**Computed values of band gap and effective hole mass in crystals of three elements**

VASP was used with mBJ to calculate band gap and effective hole mass. The calculations cover 15 crystals of three elements. The table below gives the results. HSE06 was used for an earlier relaxation of the crystal structures. Unlike the other values, the mean atomic mass requires no calculation. The formula determines it.

```
crystal                    band gap (eV)  hole mass (mₑ)  mean atomic mass (u)
B4AsP3 (Cm)                          1.8             0.4                    26
TiGeO3 (cubic perovskite)            2.6             0.5                    34
Mg5HgO6 (P-6m2)                      0.9             0.6                    35
Zr3TiO8 (I-42m)                      4.4             2.0                    37
Ca6SeS5 (P-62m)                      3.5             0.6                    40
CaSn2O5 (C2/c)                       3.4             2.6                    45
Si2Bi2O7 (Fd-3m)                     3.9             4.2                    53
SrWO4 (I4_1/a)                       5.5             3.2                    56
Mg3ZnSe4 (P-43m)                     3.5             0.6                    57
Na3AsSe4 (I-43m)                     1.6             1.0                    57
NbBiO4 (P2/c)                        2.8             0.9                    61
Ga2GeS (I-42d)                       1.5             0.4                    61
KTlO (C2/m)                          2.2             1.7                    86
BaPb3O4 (I4mm)                       2.8             2.6                   103
Ge3PbTe4 (R3m)                       0.8             0.3                   117
```

For Si2Bi2O7, the effective hole mass is 4.2 mₑ. No other crystal in the table reaches this value. At the other end, Ge3PbTe4 has the smallest effective hole mass, 0.3 mₑ. In this table, a larger band gap tends to go with a larger effective hole mass. The tendency has exceptions. Ca6SeS5 and KTlO are an example of an exception. Although the band gap of Ca6SeS5 is larger, at 3.5 eV against 2.2 eV, its effective hole mass is smaller, at 0.6 mₑ against 1.7 mₑ. A further exception concerns B4AsP3 and Mg5HgO6. Of the two, B4AsP3 has the larger band gap: 1.8 eV compared with 0.9 eV. Yet the effective hole mass of B4AsP3 is smaller than that of Mg5HgO6: 0.4 mₑ compared with 0.6 mₑ.